### Calculated maximum shift of a host atom and defect formation energy of point defects in crystals that contain cadmium

This table lists the maximum shift of a host atom and defect formation energy of 17 point defects in crystals that contain cadmium. All values were calculated with PBEsol in Quantum ESPRESSO 7.5.

```
crystal	crystal structure	defect	max. shift of a host atom (Å)	defect formation energy (eV)
CaHfCd6	P4/mmm	Hf vacancy, cell of 31 atoms	0.06	0.95
MgCdAg2	Heusler	Cd-on-Ag antisite, cell of 32 atoms	0.07	0.21
MgZn2CdO4	P3m1	O vacancy (next to 1 Mg and 3 Zn), cell of 31 atoms	0.10	4.50
Na2Cd3S4	P-43m	Na vacancy (site 1 of 2), cell of 35 atoms	0.11	2.21
Cd2TeSe	R3m	Te-on-Se antisite, cell of 28 atoms	0.15	0.32
RbCdF3	cubic perovskite	Rb vacancy, cell of 39 atoms	0.16	5.32
Ca2MgCdI2N2	Cmm2	Mg-on-Cd antisite, cell of 32 atoms	0.17	-1.28
MgZnCd2O4	P3m1	Cd-on-Mg antisite, cell of 32 atoms	0.18	3.25
Zn4CdTeSe4	R3m	Li interstitial, cell of 31 atoms	0.19	-0.03
Cd6TeS5	P3m1	Li interstitial, cell of 37 atoms	0.19	-0.33
ZnCdO2	P3m1	Cd vacancy (site 2 of 3), cell of 35 atoms	0.24	4.56
ZnCd2SeS2	P3m1	F interstitial, cell of 25 atoms	0.25	-1.77
MnCdS2	R3m	Mn vacancy, cell of 27 atoms	0.26	1.42
CdO	wurtzite	O interstitial, −1% biaxial strain in the (0001) plane, cell of 37 atoms	0.89	3.39
Cd3HgSeS3	P3m1	Se interstitial, cell of 33 atoms	1.28	1.39
CdCu2SnSe4	I-42m	Sn interstitial, cell of 33 atoms	1.83	1.80
Sr4CdHgGe2	R-3m	Sr vacancy (next to 1 Cd, 4 Ge and 3 Hg), cell of 31 atoms	3.20	1.30
```

Which crystal has the largest maximum shift of a host atom? It is the Sr vacancy in Sr4CdHgGe2, at 3.20 Å. The smallest belongs to the Hf vacancy in CaHfCd6, at 0.06 Å. Now compare defect formation energy and maximum shift of a host atom. In this table there is no clear relation between them.

The defects are neutral. Their energies are for atoms exchanged with the pure elements.